# Results for crystals that contain nitrogen: band gaps

The table lists band gaps for 9 crystals that contain nitrogen, calculated with HSE06@PBE in GPAW. These calculations use structures relaxed with PBEsol. The mean atomic mass is not a calculated result but follows from the formula.

```
crystal,structure,band gap (eV),mean atomic mass (u)
Ge3N2O3,Cmc2_1,2.7,36.74
AgCNO,R3m,3.2,37.47
AlIn2N3,Imm2,1.6,49.77
LiSiNO,Pca2_1,7.1,16.26
CaGeN2,R-3m,1.8,35.18
InPN2O,Cm,3.7,37.96
Y2I2NCl,P-4m2,1.6,80.18
Zr2SiN4,I-42d,2.6,38.08
GaAl3N4,C2/m,4.0,25.84
```

Averaged over the 4 crystals that contain oxygen, the band gap is 4.2 eV. For the rest it is 2.3 eV. Where the band gap is larger, the mean atomic mass is usually lower. Compared with CaGeN2, InPN2O has a larger band gap (3.7 eV, 1.8 eV) and still a higher mean atomic mass (37.96 u, 35.18 u).